**Minimum direct gap, density and formation energy of crystals of three elements**

We calculate the minimum direct gap, density and formation energy of 9 crystals of three elements. We use BLYP and run the calculations in SIESTA 5.4.2. The table below shows the results.

```
crystal  structure  minimum direct gap (eV)  density (g/cm³)  formation energy (eV/atom)
Hf4SeS7        R3m                    0.630            5.645                       -1.75
GaInO3         R-3                    1.181            6.324                       -1.60
Sc4AlN5       R-3m                    1.451            4.083                       -2.02
Al4AsP3        R3m                    2.306            2.533                       -0.86
MgTi2O5       Cmcm                    2.811            3.444                       -3.25
MgTi2O5       Pmmn                    3.062            3.192                       -3.13
ZrHfO4      P2_1/c                    3.471            6.954                       -3.67
ScTaO4        P2/c                    3.864            6.551                       -3.52
YTaO4         P2/c                    4.264            7.088                       -3.59
```

Al4AsP3 shows the lowest density, 2.533 g/cm³. YTaO4 shows the highest, 7.088 g/cm³. As a rule, a higher formation energy comes with a lower density. The rule is a tendency, not a law. An exception is GaInO3 against MgTi2O5 (Cmcm). Its formation energy is higher (-1.60 eV/atom against -3.25 eV/atom), yet its density is higher (6.324 g/cm³ against 3.444 g/cm³).